For 8 crystals that contain copper, the mean nearest-neighbour distance and Drude plasma energy were calculated with PBEsol, using VASP. The results are given in the following table.

```
crystal  structure  mean nearest-neighbour distance (Å)  Drude plasma energy (eV)
CaCuO2      P4/mmm                                2.054                      4.34
NiCu       WC type                                2.467                      5.46
Al2CuPt       P3m1                                2.532                      6.88
InCu5        P-6m2                                2.538                      7.11
CuAu2       I4/mcm                                2.552                      7.66
Al3Cu2        R-3m                                2.556                      7.19
AlCu     CsCl type                                2.562                      7.54
Cu2AgPt       R-3m                                2.647                      7.31
```

Of all entries, Cu2AgPt has the largest mean nearest-neighbour distance (2.647 Å) and CaCuO2 the smallest (2.054 Å). A larger mean nearest-neighbour distance mostly goes together with a higher Drude plasma energy in this table. One departure from this concerns Cu2AgPt and CuAu2. Although the mean nearest-neighbour distance of Cu2AgPt is larger, at 2.647 Å against 2.552 Å, its Drude plasma energy is lower, at 7.31 eV against 7.66 eV.